# Work function, mean nearest-neighbour distance, density of states near the Fermi level and surface energy across films with (100) faces

The table below covers 7 films with (100) faces. The work function, mean nearest-neighbour distance, density of states near the Fermi level and surface energy in it were calculated with PBEsol, using VASP.

```
crystal,crystal structure,film,work function (eV),mean nearest-neighbour distance (Å),DOS within 0.2 eV of the Fermi level (states/eV per atom),surface energy (J/m²)
MgGaN(100),P4/nmm,6.3 Å,3.7,1.912,0.18,1.431
NiPdSi2(100),Pmn2_1,10.2 Å,4.8,2.297,0.37,1.789
TaVO4(100),I-4m2,5.8 Å,3.9,1.894,0.45,1.049
TiNiSi2(100),Pmmn,5.8 Å,4.6,2.332,0.55,1.499
ZrCuSn2(100),P4/nmm,8.3 Å,4.3,2.744,0.74,1.393
FeCo2WP2(100),Pmn2_1,3.6 Å,4.8,2.274,1.01,2.511
NiCu(100),C2/m,13.6 Å,4.6,2.420,1.06,2.354
```

There's a tendency here. Where the work function is larger, the surface energy is usually higher as well. Not every crystal fits, though. NiPdSi2(100) has a work function of 4.8 eV against 4.6 eV for NiCu(100), but its surface energy, at 1.789 J/m², is lower than the 2.354 J/m² of NiCu(100). The surface energy spans from 1.049 J/m² for TaVO4(100) up to 2.511 J/m² for FeCo2WP2(100).